**Data for crystals of space group P4/mmm: calculated elastic constant C44, Poisson's ratio, longitudinal speed of sound and elastic constant C12**

This table collects calculated elastic constant C44, Poisson's ratio, longitudinal speed of sound and elastic constant C12 for 11 crystals of space group P4/mmm. The method throughout is rigid-ion Morse, and the program is LAMMPS.

| crystal | C44 (GPa) | Poisson's ratio | longitudinal speed of sound (km/s) | C12 (GPa) |
|---|---|---|---|---|
| BaSr2Ge3O9 | 156.7 | 0.2747 | 7.17 | 161 |
| SrCaGe2O6 | 154.7 | 0.2684 | 7.98 | 160 |
| SrCaTi2O6 | 122.0 | 0.2589 | 8.22 | 127 |
| Ba3Ti2SnO9 | 117.6 | 0.2606 | 6.60 | 115 |
| Ba2ZrGeO6 | 108.9 | 0.2541 | 7.02 | 102 |
| Ba2CaSn3O9 | 86.5 | 0.2569 | 6.46 | 97 |
| BaCaSn2O6 | 82.6 | 0.2588 | 6.62 | 97 |
| BaSr2Zr3O9 | 74.3 | 0.2641 | 7.54 | 76 |
| SrCaZr2O6 | 65.5 | 0.2722 | 8.15 | 69 |
| CaZr2ZnO6 | 58.9 | 0.2783 | 8.27 | 61 |
| SrMgO2 | 43.1 | 0.2586 | 6.28 | 79 |

- The elastic constant C12 and the elastic constant C44 tend to go together here. Where the elastic constant C12 is higher, the elastic constant C44 is mostly higher as well.
- One exception is SrMgO2. Its elastic constant C12 is higher than that of SrCaZr2O6 (79 GPa against 69 GPa), yet its elastic constant C44 is lower (43.1 GPa against 65.5 GPa).
- Of the crystals listed, 3 contain germanium. Their mean elastic constant C12 is 141 GPa, while that of the others is 90 GPa.